Below are the change in volume per atom and distance to the site's neighbours for 13 silicon-doped crystals. All values are my own calculations, done with SevenNet-0 in SevenNet.

```
crystal	crystal structure	defect	change in volume (%)	mean distance to neighbours (Å)
Cr23C6	Fm-3m	Si-doped, cell of 29 atoms	4.1	2.33
Y2ScInN4	Pmmm	Si-doped, cell of 32 atoms	3.8	2.61
VBi2AsO8	I-4	Si-doped, cell of 24 atoms	2.9	2.41
AlB5Sb6	P3m1	Si-doped, cell of 48 atoms	1.4	2.54
Co3Ge2	P-6m2	Si-doped, cell of 30 atoms	0.5	2.41
GaRu3	P6_3/mmc	Si-doped, cell of 24 atoms	-0.3	2.67
Nb3Ga	Pm-3n	Si-doped, cell of 32 atoms	-0.3	2.86
AlN	wurtzite	Si-doped, cell of 48 atoms	-0.3	1.79
GaAs	wurtzite	Si-doped, cell of 36 atoms	-0.4	2.43
AlGa4As5	R3m	Si-doped, cell of 30 atoms	-0.4	2.43
SrAl2GaAs	P3m1	Si-doped, cell of 30 atoms	-0.6	2.54
Ni2Ge	P6_3/mmc	Si-doped, cell of 36 atoms	-0.6	2.49
AlInSbP	Pmm2	Si-doped, cell of 32 atoms	-1.9	2.49
```

I get the largest change in volume per atom for Si-doped Cr23C6, at 4.1 %, and the smallest change in volume per atom for Si-doped AlInSbP, at −1.9 %. There is no clear tendency linking distance to the site's neighbours and change in volume per atom among these entries.